The table lists the density, density of states near the Fermi level and volume per atom of 17 crystals of space group P4/mmm that contain selenium, calculated with PBEsol in GPAW. The mean atomic mass column is obtained from composition alone, not from the calculations.

```
crystal	density (g/cm³)	mean atomic mass (u)	DOS within 0.2 eV of the Fermi level (states/eV per atom)	volume per atom (Å³)
RbSr3AsSe2	3.857	83.03	0.247	35.741
Ba2ZrSnSe6	5.529	95.84	0.400	28.786
HgPbTeSe	9.063	153.59	0.267	28.142
InPbSe2	7.497	119.99	0.320	26.577
Cd4Te3Se	7.358	113.93	0.410	25.712
HgPbSeS	8.886	129.71	0.263	24.239
CdSnSe2	6.709	97.27	0.202	24.075
CdPbSeS	7.471	107.66	0.154	23.930
AgSbSe2	7.108	96.89	0.275	22.635
CuPbSe2	7.958	107.17	0.556	22.363
GaInSe2	6.363	85.62	0.388	22.344
AgSe3	6.729	86.20	0.427	21.271
ZrVSe4	5.997	76.34	0.448	21.140
ZrWSe4	7.807	98.49	0.953	20.950
HfRuSe4	8.195	99.24	0.361	20.108
KCu4Se3	5.839	66.27	0.393	18.847
Zn4Se3S	6.226	66.31	0.301	17.685
```

HgPbTeSe has the highest density in the table (9.063 g/cm³), and RbSr3AsSe2 has the lowest density (3.857 g/cm³). In most cases the mean atomic mass is higher where the density is higher. Compared with Cd4Te3Se, ZrWSe4 has a higher density (7.807 g/cm³ against 7.358 g/cm³), while its mean atomic mass is lower (98.49 u against 113.93 u). The volume per atom of Cd4Te3Se (25.712 Å³) exceeds that of ZrWSe4 (20.950 Å³). Because density is mean atomic mass over volume per atom, this is why Cd4Te3Se is less dense although its atoms are heavier. Crystals that contain lead (5 in total) show a mean density of 8.175 g/cm³, compared with 6.476 g/cm³ for the others. It is not established by these calculations that all listed crystals can be synthesised, and some of them exist only as models.